Using PET-OMat-S in UPET, bulk modulus, elastic constant C11 and elastic constant C44 were calculated for 13 crystals that contain lithium, and the table gives the results.

```
crystal        structure  bulk modulus (GPa)  C11 (GPa)  C44 (GPa)
LiMgSn      half-Heusler                43.4       60.2      11.73
Li4InAgPb2          R-3m                33.8       63.2      12.45
Li6SeC             P-6m2                35.8       69.1      13.81
LiAu2          CdI2 type                88.8      140.2      14.07
LiIn2AgTe4           I-4                27.1       34.3      14.39
LiInPtPb           F-43m                62.1       70.8      14.51
Li3GaIn              R3m                34.5       83.6      23.42
Li2YB2C           I4/mmm                80.3      139.0      26.07
SrLi2PbH6         P4/mmm                45.5       96.5      31.55
Li8TaO6              R-3               101.4      175.7      68.48
LiRu3Si2          P6/mmm               154.6      164.2      93.18
Li2NbSbO6            R-3               140.2      261.5      98.56
LiNi2Ge          Heusler               131.0      137.2      98.92
```

- At the top of the range, Li2NbSbO6 reaches an elastic constant C11 of 261.5 GPa. At the bottom stands LiIn2AgTe4 with 34.3 GPa.
- The elastic constant C11 and the bulk modulus tend to rise together: a crystal whose elastic constant C11 is higher usually has a higher bulk modulus.
- Compare LiAu2 with LiNi2Ge: LiAu2 has the higher elastic constant C11, 140.2 GPa against 137.2 GPa, and still its bulk modulus (88.8 GPa) is lower than that of LiNi2Ge (131.0 GPa).
- A mean elastic constant C11 of 63.0 GPa belongs to the 4 crystals that contain indium. For the remaining crystals it is 138.2 GPa.